### Density of states near the Fermi level and work function of films that contain platinum

Below are density of states near the Fermi level and work function for 10 films that contain platinum. They come from calculations with r2SCAN, carried out in VASP. The structures used here come from earlier relaxations with LDA.

```
crystal,crystal structure,film,DOS within 0.2 eV of the Fermi level (states/eV per atom),work function (eV)
FeCoNiPt(110),P4mm,3.7 Å,0.83,4.9
PdPt(100),P4/nmm,4.1 Å,2.28,5.0
ZnPt3(111),Cu3Au type,4.5 Å,0.86,5.3
NiPt2IrSi4(100),–,"7 Å, Ni at the surface",0.36,4.8
CuPt(10-11),R-3m,6.9 Å,0.78,5.3
Ni2PdPtSi2(11-20),P3m1,5.8 Å,0.49,5.0
CdNiPt2(010),C2/m,8.3 Å,1.35,4.7
PtIrSi2(100),–,"7 Å, Ir at the surface",0.43,5.0
Pt2IrRuSi4(100),–,"7 Å, Ru at the surface",0.50,4.8
Ni4PtSi2Ge(100),–,"9 Å, Pt at the surface",0.45,5.1
```

PdPt(100) has the highest density of states near the Fermi level here, at 2.28 states/eV per atom, and NiPt2IrSi4(100) the lowest, at 0.36 states/eV per atom. Across these crystals, the density of states near the Fermi level does not follow the work function in any obvious way. Taking the 5 crystals that contain silicon separately, their mean density of states near the Fermi level comes to 0.45 states/eV per atom, while the others average 1.22 states/eV per atom.